**Table: ionisation energy, minimum direct gap and electron affinity for films with (100) faces that contain oxygen**

The table below lists the ionisation energy, minimum direct gap and electron affinity of 10 films with (100) faces that contain oxygen, all calculated with PBE+D3(BJ) in CP2K 2026.2. The atomic positions and cell shapes used here were obtained earlier with PBEsol.

| crystal | crystal structure | film | ionisation energy (eV) | minimum direct gap (eV) | electron affinity (eV) |
|---|---|---|---|---|---|
| Al2O3(100) | C2/m | 22.9 Å | 7.0 | 4.71 | 2.539 |
| KLaC2O6(100) | Pmn2_1 | 5.1 Å | 5.8 | 3.48 | 2.378 |
| AlInO3(100) | C2/m | 12.6 Å | 6.7 | 2.60 | 4.173 |
| SnSiO4(100) | I-4 | 10.5 Å | 8.1 | 2.58 | 5.516 |
| Mg2Sn3O8(100) | C2/m | 14.8 Å | 6.5 | 2.57 | 4.141 |
| GeO2(100) | rutile | 11.1 Å | 8.3 | 2.06 | 6.248 |
| K2HgO2(100) | I4/mmm | 3.9 Å | 2.7 | 1.83 | 0.907 |
| Bi2SeO2(100) | I4/mmm | 3.9 Å | 4.9 | 1.56 | 3.390 |
| MgZn5O6(100) | C2 | 9.7 Å | 6.1 | 1.54 | 4.607 |
| SiGeO4(100) | Pmn2_1 | 8.3 Å | 6.9 | 1.07 | 5.800 |

The electron affinity ranges from 0.907 eV for K2HgO2(100) up to 6.248 eV for GeO2(100). Crystals with a larger electron affinity tend to have a higher ionisation energy as well, though this is a tendency and not a strict rule. Take MgZn5O6(100) (electron affinity 4.607 eV, ionisation energy 6.1 eV) and Al2O3(100) (electron affinity 2.539 eV, ionisation energy 7.0 eV). The first has the larger electron affinity, but its ionisation energy is lower, which goes against the trend.